## Table of ionisation energy, electron affinity and minimum direct gap for films that contain tin

This table contains 10 films that contain tin. For each, the ionisation energy, electron affinity and minimum direct gap were calculated with PBE+D3 in CP2K 2026.2. The crystal structures were relaxed beforehand with PBEsol.

\begin{tabular}{lrrrrr}
\hline
crystal & crystal structure & film & ionisation energy (eV) & electron affinity (eV) & minimum direct gap (eV) \\
\hline
Mg2SiSnN4(100) & I-4 & 11.8 Å & 5.33 & 5.112 & 0.3 \\
SiGe2Sn(010) & Fmm2 & 14.8 Å, H-capped & 4.42 & 4.079 & 0.4 \\
Cd2SnO4(010) & Pbam & 10.0 Å & 5.95 & 5.226 & 0.7 \\
GeSnO4(100) & Cmmm & 12.9 Å & 7.85 & 7.122 & 0.8 \\
Ge3Sn(11-20) & R3m & 8.3 Å, H-capped & 4.54 & 3.741 & 1.0 \\
Si3GeSn2(11-20) & P3m1 & 8.3 Å, H-capped & 4.64 & 3.408 & 1.2 \\
SnO2(010) & Pbca & 14.5 Å & 8.23 & 6.905 & 1.4 \\
CdSnO3(0001) & R-3 & 10.0 Å & 6.55 & 4.815 & 1.7 \\
SiGe3Sn2(11-20) & P3m1 & 4.2 Å, H-capped & 4.68 & 2.851 & 2.0 \\
SnSiO4(110) & C222\_1 & 10.2 Å & 8.58 & 6.108 & 2.7 \\
\hline
\end{tabular}

Crystals with a larger electron affinity tend to have a higher ionisation energy. The tendency does not hold for SiGe2Sn(010) compared with SiGe3Sn2(11-20). Although the electron affinity of SiGe2Sn(010) is larger, at 4.079 eV against 2.851 eV, its ionisation energy of 4.42 eV is lower than the 4.68 eV of SiGe3Sn2(11-20). Likewise, GeSnO4(100) has a larger electron affinity than SnSiO4(110) (7.122 eV against 6.108 eV) and still shows a lower ionisation energy (7.85 eV against 8.58 eV). Averaged over the 5 crystals that contain oxygen, the electron affinity is 6.035 eV. For the remaining crystals it is 3.838 eV. The electron affinity is largest for GeSnO4(100), at 7.122 eV, and smallest for SiGe3Sn2(11-20), at 2.851 eV.